## Overview of maximum atomic spin moment and maximum gap near the Fermi level for point defects in crystals that contain aluminium

This page gives calculated maximum atomic spin moment and maximum gap near the Fermi level for 6 point defects in crystals that contain aluminium. The calculations were done in SIESTA 5.4.2 at the PBEsol level. These calculations start from structures that had already been relaxed with r2SCAN.

<table>
<tr><th>crystal</th><th>crystal structure</th><th>defect</th><th>max. spin moment of an atom (μB)</th><th>max. gap near the Fermi level (eV)</th></tr>
<tr><td>Zn3Al2S6</td><td>R3</td><td>As-doped, cell of 33 atoms</td><td>0.649</td><td>1.41</td></tr>
<tr><td>NbAlO4</td><td>C2/m</td><td>16.7% Sn</td><td>0.713</td><td>3.19</td></tr>
<tr><td>YAlO3</td><td>R-3c</td><td>16.7% N</td><td>0.682</td><td>3.19</td></tr>
<tr><td>AlN</td><td>zinc blende</td><td>Cd-doped, cell of 54 atoms</td><td>0.162</td><td>2.68</td></tr>
<tr><td>Al2Se3</td><td>R3</td><td>As-doped, cell of 40 atoms</td><td>0.111</td><td>1.18</td></tr>
<tr><td>GaAl3N4</td><td>Cm</td><td>Cd-doped, cell of 32 atoms</td><td>0.235</td><td>2.77</td></tr>
</table>

There is a rough trend that the maximum atomic spin moment is larger where the maximum gap near the Fermi level is larger. Cd-doped AlN and As-doped Zn3Al2S6 go the other way. Although the maximum gap near the Fermi level of Cd-doped AlN (2.68 eV) is larger than that of As-doped Zn3Al2S6 (1.41 eV), the maximum atomic spin moment of Cd-doped AlN (0.162 μB) is smaller than that of As-doped Zn3Al2S6 (0.649 μB).